Computed ionisation energy and minimum direct gap for a set of films with (11-20) faces that contain oxygen

Here we compare 10 films with (11-20) faces that contain oxygen in terms of their ionisation energy and minimum direct gap. The values were computed with r2SCAN, using the unnamed plane-wave code. All structures were first relaxed with PBE and then used as they were.

```
crystal,crystal structure,film,ionisation energy (eV),minimum direct gap (eV)
KSbO3(11-20),R-3,11.0 Å,6.62,2.829
RbScO2(11-20),P6_3/mmc,6.6 Å,3.50,2.896
CaTiTeO2(11-20),P3m1,3.7 Å,4.95,1.956
RbLuSO(11-20),R3m,7.4 Å,4.43,2.932
LiNbO3(11-20),R3c,5.2 Å,7.08,3.833
LaAgO2(11-20),P6_3/mmc,5.8 Å,4.04,2.456
In2CO(11-20),R3m,7.4 Å,4.95,0.323
MgZn3O4(11-20),R-3m,6.1 Å,5.26,0.929
NaLaSeO(11-20),R3m,4.0 Å,5.03,3.198
CoAgO2(11-20),P6_3/mmc,5.8 Å,4.83,0.620
```

No clear connection between the minimum direct gap and the ionisation energy emerges from these data. The minimum direct gap is largest for LiNbO3(11-20) (3.833 eV) and smallest for In2CO(11-20) (0.323 eV).